For 16 crystals of three elements, ABINIT calculations at the LDA level give the density and minimum direct gap shown below. Unlike the other columns, mean atomic mass is taken from the formula rather than calculated.

| crystal | mean atomic mass (u) | density (g/cm³) | minimum direct gap (eV) |
|---|---|---|---|
| BaTiO3 (cubic perovskite) | 46.6 | 6.341 | 1.892 |
| ScAlN2 (R3m) | 25.0 | 3.470 | 2.708 |
| ZrSnO4 (Cmmm) | 45.7 | 6.207 | 2.234 |
| TiSi2O6 (C222) | 22.2 | 2.421 | 4.410 |
| NaRhO2 (R-3m) | 39.5 | 6.377 | 1.424 |
| CaTiO3 (cubic perovskite) | 27.2 | 4.108 | 2.343 |
| CsBr2F (P4/mmm) | 77.9 | 4.327 | 1.707 |
| ZrTi3O8 (P2/m) | 30.2 | 4.725 | 2.079 |
| BaTiO3 (P4mm) | 46.6 | 6.304 | 2.112 |
| LiBeAs (P4/nmm) | 30.3 | 3.696 | 1.310 |
| AlBN2 (R3m) | 16.5 | 3.444 | 3.756 |
| CaMg2Bi2 (P-3m1) | 101.3 | 5.928 | 0.602 |
| B3Sb2As (P3m1) | 58.5 | 6.051 | 1.193 |
| CaZrO3 (cubic perovskite) | 35.9 | 4.440 | 3.536 |
| NbGaPt (half-Heusler) | 119.2 | 11.255 | 0.456 |
| MgCdSe2 (R3m) | 73.7 | 4.664 | 1.209 |

The highest density belongs to NbGaPt (11.255 g/cm³), the lowest to TiSi2O6 (2.421 g/cm³). A higher density tends to go with a higher mean atomic mass. Against this tendency, the density of NaRhO2 exceeds that of CsBr2F (6.377 g/cm³ against 4.327 g/cm³), while its mean atomic mass is lower: 39.5 u against 77.9 u. CsBr2F is less dense than NaRhO2 despite heavier atoms, because its atoms take up more room: 29.905 Å³ per atom against 10.278 Å³. Density is the mean atomic mass divided by the volume per atom, so the extra room outweighs the extra mass. The density of ZrTi3O8 (4.725 g/cm³) is close to that of MgCdSe2 (4.664 g/cm³). Their mean atomic masses, 30.2 u and 73.7 u, are not.